# Films that contain selenium: ionisation energy, electron affinity and minimum direct gap

The table lists the ionisation energy, electron affinity and minimum direct gap of 9 films that contain selenium, as calculated with LDA in PySCF 2.15.1. The crystal structures had previously been relaxed with r2SCAN.

| crystal | crystal structure | film | ionisation energy (eV) | electron affinity (eV) | minimum direct gap (eV) |
|---|---|---|---|---|---|
| Cd2TeSe(11-20) | P3m1 | 8.9 Å | 5.76 | 4.35 | 1.411 |
| CdSe(110) | zinc blende | 6.6 Å | 5.83 | 4.44 | 1.392 |
| Cd3SeS2(110) | Cmc2_1 | 12.6 Å | 6.05 | 4.70 | 1.350 |
| SnPb2Se3(100) | I4/mmm | 4.3 Å | 5.02 | 3.78 | 1.321 |
| Ag3PSe4(100) | Pmn2_1 | 7.8 Å | 5.66 | 4.43 | 1.293 |
| Pb2SeS(100) | P4/nmm | 6.4 Å | 4.90 | 4.24 | 1.126 |
| Ge2TeSe(010) | Cm | 8.1 Å | 5.09 | 4.25 | 1.025 |
| PtSnSe(001) | P2_13 | 9.5 Å | 5.44 | 4.95 | 0.561 |
| Pb5SeS4(100) | C2/m | 18.5 Å | 4.76 | 4.23 | 0.536 |

The minimum direct gap ranges from 0.536 eV for Pb5SeS4(100) to 1.411 eV for Cd2TeSe(11-20). In most cases, the ionisation energy is higher where the minimum direct gap is larger. An exception is formed by Cd2TeSe(11-20) and Cd3SeS2(110): Cd2TeSe(11-20) has the larger minimum direct gap (1.411 eV against 1.350 eV), yet its ionisation energy is lower (5.76 eV against 6.05 eV). A mean minimum direct gap of 1.384 eV is found for the 3 crystals that contain cadmium. The others average 0.977 eV.